**Computed maximum zone-centre phonon frequency without LO shift, elastic constant C11 and lattice parameter c for selected crystals of space group R-3 that contain sulfur**

In the table, 7 crystals of space group R-3 that contain sulfur appear with their maximum zone-centre phonon frequency without LO shift, elastic constant C11 and lattice parameter c. Each value was calculated with PET-OMat-S+D3(BJ) in UPET 0.3.1.

| crystal | max. phonon at Γ, no LO shift (cm⁻¹) | C11 (GPa) | c (Å) |
|---|---|---|---|
| HgSnS3 | 322 | 113.14 | 18.124 |
| ZnSnS3 | 354 | 133.65 | 17.855 |
| YScB2S6 | 832 | 131.33 | 19.188 |
| HfSn2S6 | 326 | 122.55 | 17.338 |
| LaScB2S6 | 828 | 111.34 | 20.041 |
| ScInB2S6 | 836 | 141.85 | 18.534 |
| LuScB2S6 | 833 | 136.19 | 18.909 |

The highest elastic constant C11 in the table belonged to ScInB2S6, at 141.85 GPa, while LaScB2S6 had the lowest elastic constant C11, at 111.34 GPa. On the whole, the elastic constant C11 was higher where the maximum zone-centre phonon frequency without LO shift was higher. Comparing LaScB2S6 with HfSn2S6 gave a counterexample. The maximum zone-centre phonon frequency without LO shift of LaScB2S6, 828 cm⁻¹, was higher than that of HfSn2S6, 326 cm⁻¹, whereas its elastic constant C11, 111.34 GPa, was lower than the 122.55 GPa found for HfSn2S6. With a maximum zone-centre phonon frequency without LO shift of 828 cm⁻¹, LaScB2S6 was close to ScInB2S6 at 836 cm⁻¹. Their elastic constants C11, however, were clearly apart, at 111.34 GPa and 141.85 GPa.